**Substitution energy and change in volume per atom across point defects in crystals that contain silicon**

The table lists the substitution energy and change in volume per atom of 16 point defects in crystals that contain silicon, all calculated with r2SCAN in GPAW 26.7.0.

```
crystal	crystal structure	defect	substitution energy (eV)	change in volume (%)
Si7Ge	P-43m	P-doped, cell of 32 atoms	0.25	-1.2
Si3Ge2	Cm	Sb-doped, cell of 30 atoms	1.10	1.7
SiGe2C3	Cm	Sb-doped, cell of 36 atoms	2.30	1.8
Si3Ge3N8	R3	O-doped, cell of 28 atoms	0.83	1.7
Si	Ia-3	As-doped, cell of 32 atoms	0.30	0.1
SiC	wurtzite	B-doped, cell of 36 atoms	2.51	1.3
SiGe2	P3m1	Sb-doped, cell of 24 atoms	1.07	2.9
ZrSiS	P4/nmm	Sb-doped, cell of 24 atoms	1.28	2.3
SiGe9	I-4	Sn-doped, cell of 40 atoms	0.25	1.5
Si4GeC3	P-43m	B-doped, cell of 32 atoms	-2.07	-3.8
WMoSi3Ge	P4mm	Sn-doped, cell of 24 atoms	1.86	2.9
SiGe3O8	Pmmm	Sb-doped, cell of 48 atoms	3.61	3.1
Si4SnC5	P3m1	Bi-doped, cell of 40 atoms	3.16	1.3
SiGe6Sn	P3m1	Sb-doped, cell of 32 atoms	0.54	0.4
Cr3Si	Pm-3n	Sb-doped, cell of 32 atoms	2.56	2.4
Mg2Si	antifluorite	P-doped, cell of 24 atoms	-0.91	-1.0
```

Of all entries, Sb-doped SiGe3O8 shows the highest substitution energy (3.61 eV), while B-doped Si4GeC3 shows the lowest (-2.07 eV). As a rule, the crystals with the larger change in volume per atom also show the higher substitution energy. One exception involves Sb-doped SiGe2 and Bi-doped Si4SnC5. Although Sb-doped SiGe2 has the larger change in volume per atom, with 2.9 % against 1.3 %, its substitution energy of 1.07 eV is lower than that of Bi-doped Si4SnC5, 3.16 eV.

All defects here are neutral. Their energies assume that atoms are exchanged with the pure elements.